## Distance to the site's neighbours and substitution energy of lead-doped crystals that contain selenium: calculated values

Using UPET with PET-OMat-S+D3(BJ), I calculated the distance to the site's neighbours and substitution energy of 10 lead-doped crystals that contain selenium, and these are the values.

| crystal | crystal structure | defect | mean distance to neighbours (Å) | substitution energy (eV) |
|---|---|---|---|---|
| GaInSe2 | P3m1 | Pb-doped, cell of 32 atoms | 2.82 | 1.144 |
| BiSb3Te3Se3 | P1 | Pb-doped, cell of 30 atoms | 3.14 | -0.429 |
| Ga3InSe4 | P3m1 | Pb-doped, cell of 32 atoms | 2.75 | 1.316 |
| BiSbTe2Se | Cm | Pb-doped, cell of 30 atoms | 3.14 | -0.110 |
| Na3CaYSe4 | P-43m | Pb-doped, cell of 36 atoms | 3.01 | 3.800 |
| GaIn3Se3S | P3m1 | Pb-doped, cell of 32 atoms | 2.83 | 1.095 |
| Ga3InSe3S | P3m1 | Pb-doped, +2% biaxial strain in the (0001) plane, cell of 32 atoms | 2.73 | 1.089 |
| Sb2Te2Se | R-3m | Pb-doped, cell of 35 atoms | 3.09 | -0.439 |
| BiSbSe3 | R3m | Pb-doped, cell of 35 atoms | 3.03 | -0.414 |
| InSe | P-6m2 | Pb-doped, cell of 32 atoms | 2.83 | 1.075 |

Crystals with a larger distance to the site's neighbours mostly have a lower substitution energy. Pb-doped Na3CaYSe4 and Pb-doped Ga3InSe3S go against this. Pb-doped Na3CaYSe4 has the larger distance to the site's neighbours of the two (3.01 Å against 2.73 Å), but its substitution energy of 3.800 eV is higher than the 1.089 eV of Pb-doped Ga3InSe3S. For the 5 crystals that contain indium, the distance to the site's neighbours averages 2.79 Å, while the others average 3.08 Å.

The defects are neutral, and their energies refer to atoms exchanged with the pure elements.